Formation energy, transverse speed of sound, minimum direct gap and shear modulus for a set of crystals that contain cadmium

The table below lists the calculated formation energy, transverse speed of sound, minimum direct gap and shear modulus of 7 crystals that contain cadmium, obtained with PBE in VASP.

```
crystal,structure,formation energy (eV/atom),transverse speed of sound (km/s),minimum direct gap (eV),shear modulus (GPa)
MgZnCd2Te4,I-4,-0.5585,1.7,1.1,14.8
Cd4HgS5,I-4m2,-0.5305,1.8,0.7,17.0
Zn2Cd2TeSe3,Pmm2,-0.5908,1.9,0.4,19.0
MgZnCd2Se4,I-4,-0.7955,1.9,1.1,17.6
Al2CdSe4,spinel,-0.7700,2.3,1.3,25.9
Zn3CdO4,P-43m,-1.3009,2.4,0.3,32.9
Be3CdO4,I-42m,-2.1034,4.1,3.1,78.7
```

Next, set shear modulus against transverse speed of sound. On the whole, the crystals with a higher shear modulus are those with a higher transverse speed of sound.